## Formation energy, Debye temperature and elastic constant C12 of crystals that contain silver

We calculated the formation energy, Debye temperature and elastic constant C12 of 6 crystals that contain silver with PBE, using GPAW. The results are collected in the table.

| crystal | structure | formation energy (eV/atom) | elastic Debye temperature (K) | C12 (GPa) |
|---|---|---|---|---|
| TaCo2Ag | P4/mmm | 0.09 | 390.9 | 117.8 |
| Cu3AgSO | R3m | -0.22 | 162.3 | 39.9 |
| VAg3 | Cu3Au type | 0.33 | 229.8 | 85.1 |
| KTaAg2S4 | I-42m | -0.73 | 142.4 | 39.6 |
| YInAg | I4mm | -0.31 | 220.3 | 46.2 |
| Li2Ag | P6/mmm | -0.18 | 238.1 | 24.7 |

There was a general trend in the table for the Debye temperature to be higher when the formation energy was higher. Cu3AgSO and YInAg went against the tendency. The formation energy was higher for Cu3AgSO (-0.22 eV/atom) than for YInAg (-0.31 eV/atom), while the Debye temperature of Cu3AgSO (162.3 K) was lower than that of YInAg (220.3 K). Of the crystals in the table, VAg3 had the highest formation energy (0.33 eV/atom) and KTaAg2S4 the lowest formation energy (-0.73 eV/atom).